This table covers 10 crystals of space group I4/mmm that contain antimony. It gives their mean nearest-neighbour distance and density, calculated with PBEsol. The program was the unnamed code.

| crystal | mean nearest-neighbour distance (Å) | density (g/cm³) |
|---|---|---|
| AgAu2Sb2 | 2.88 | 11.170 |
| BaWSb2 | 2.98 | 8.485 |
| Ni4CuSn2Sb | 2.48 | 8.464 |
| La2Sb | 3.28 | 7.062 |
| BaCrSb2 | 2.98 | 6.303 |
| SrVSb2 | 2.91 | 6.174 |
| Ba8Sb4H2O | 2.90 | 5.404 |
| Zr4Sb4C | 2.64 | 5.335 |
| Li3Sb | 2.81 | 3.468 |
| K5Sr2Sb3 | 3.51 | 3.011 |

Sorting by density gives no clear order in the mean nearest-neighbour distance. The density is highest for AgAu2Sb2, 11.170 g/cm³, and lowest for K5Sr2Sb3, 3.011 g/cm³.